Calculated minimum optical phonon frequency and density of states near the Fermi level for crystals of space group P-31m

The minimum optical phonon frequency and density of states near the Fermi level given below were computed for 16 crystals of space group P-31m at the PBEsol level, with the unnamed code used for all runs.

```
crystal  min. optical phonon at Γ (cm⁻¹)  DOS within 0.2 eV of the Fermi level (states/eV per atom)
Ag2Pd7                             83.77                                                      1.379
Ni2Ir7                             86.19                                                      1.240
Pd2Ir7                             84.58                                                      1.170
Mn2Ir7                             87.26                                                      0.991
Ti2N                              174.69                                                      0.832
CaRh2O6                           151.11                                                      0.817
CaIr2O6                           157.11                                                      0.737
Ti6NO2                            172.93                                                      0.671
CaCo2O6                           178.18                                                      0.550
V6CN2                             200.79                                                      0.530
Ni2Cu7                            108.67                                                      0.530
Mn2ZnO6                           150.04                                                      0.394
Nb6CN2                            158.01                                                      0.362
Zn2Al7                             94.39                                                      0.352
Ta6CN2                            122.76                                                      0.318
Ag2Au7                             45.47                                                      0.257
```

When minimum optical phonon frequency is compared with density of states near the Fermi level, no clear pattern is found for these crystals.